This table gives maximum atomic spin moment and gap between filled and empty levels for 15 point defects in crystals that contain oxygen. None of these values are measured. They come from HSE06 calculations carried out in VASP 6.6.1. The crystal structures had been relaxed with PBEsol before these calculations.

| crystal | crystal structure | defect | max. spin moment of an atom (μB) | gap between filled and empty levels (eV) |
|---|---|---|---|---|
| GdTaO4 | C2/c | S-doped, cell of 24 atoms | 6.845 | 4.67 |
| Li2AlFeO4 | Pmn2_1 | Fe-on-Al antisite, cell of 32 atoms | 4.150 | 3.76 |
| ZrHfTiGeO8 | Pm | 6.25% N | 0.570 | 2.41 |
| PbTiO3 | P4mm | 12.5% Ga | 0.421 | 1.56 |
| LaSO | Cmce | 25% N | 0.424 | 0.81 |
| HfTi3O8 | P2 | Ti vacancy (site 1 of 3), cell of 23 atoms | 0.710 | 0.76 |
| W3MoO12 | P4 | 8.33% N | 0.551 | 0.62 |
| V2Pb3O8 | C2 | Bi-doped, cell of 26 atoms | 0.475 | 0.54 |
| Cu2O | Pn-3m | Mn-doped, cell of 24 atoms | 4.051 | 0.50 |
| AlCuMo2O8 | P2 | O vacancy (site 2 of 4), cell of 23 atoms | 1.447 | 0.47 |
| BiFeO3 | R3c | Pb-doped, cell of 30 atoms | 4.108 | 0.31 |
| Th2CeO6 | Immm | Ce vacancy, cell of 35 atoms | 0.411 | 0.22 |
| TaNbO5 | Pmm2 | 10% N | 0.648 | 0.00 |
| AlGaIn2O6 | P-6m2 | 25% Mg | 0.374 | 0.00 |
| Mn3O4 | I4_1/amd | Cr-doped, cell of 28 atoms | 4.419 | 0.00 |

With maximum atomic spin moments of 4.150 μB and 4.108 μB, the Fe-on-Al antisite in Li2AlFeO4 and Pb-doped BiFeO3 are hardly different in this respect. Their gaps between filled and empty levels, 3.76 eV and 0.31 eV, are clearly apart. Sorting the table by maximum atomic spin moment does not bring the gap between filled and empty levels into any recognizable order.